A table of surface energy and mean nearest-neighbour distance for films that contain titanium

Using UPET with PET-OMAD-S, the surface energy and mean nearest-neighbour distance were calculated for 9 films that contain titanium, and the table below gives the values.

| crystal | crystal structure | film | surface energy (J/m²) | mean nearest-neighbour distance (Å) |
|---|---|---|---|---|
| Ti2AlC(11-20) | P6_3/mmc | 4.6 Å | 2.60 | 2.199 |
| TiW2(100) | Fmmm | 4.7 Å | 3.30 | 2.571 |
| TiSi(010) | Pnma | 5.5 Å | 2.13 | 2.445 |
| Ti4NbN5(001) | Immm | 15.0 Å | 2.90 | 2.051 |
| TiRe(010) | Cmmm | 18.2 Å | 2.61 | 2.616 |
| HfTi3N4(010) | C2/m | 6.1 Å | 3.00 | 2.009 |
| TiVSi4(010) | Amm2 | 8.6 Å | 1.99 | 2.450 |
| Ti2N(100) | rutile | 9.8 Å | 2.51 | 2.037 |
| TiNbMo2(010) | Imm2 | 6.6 Å | 2.54 | 2.622 |

- Judging from these values, surface energy and mean nearest-neighbour distance are not related in any evident manner.
- For Ti2N(100), the surface energy is 2.51 J/m² and the mean nearest-neighbour distance is 2.037 Å. For TiNbMo2(010), the surface energy is nearly the same at 2.54 J/m², while the mean nearest-neighbour distance is clearly different at 2.622 Å.
- With 3.30 J/m², TiW2(100) shows the highest surface energy of the set, whereas TiVSi4(010), at 1.99 J/m², shows the lowest surface energy.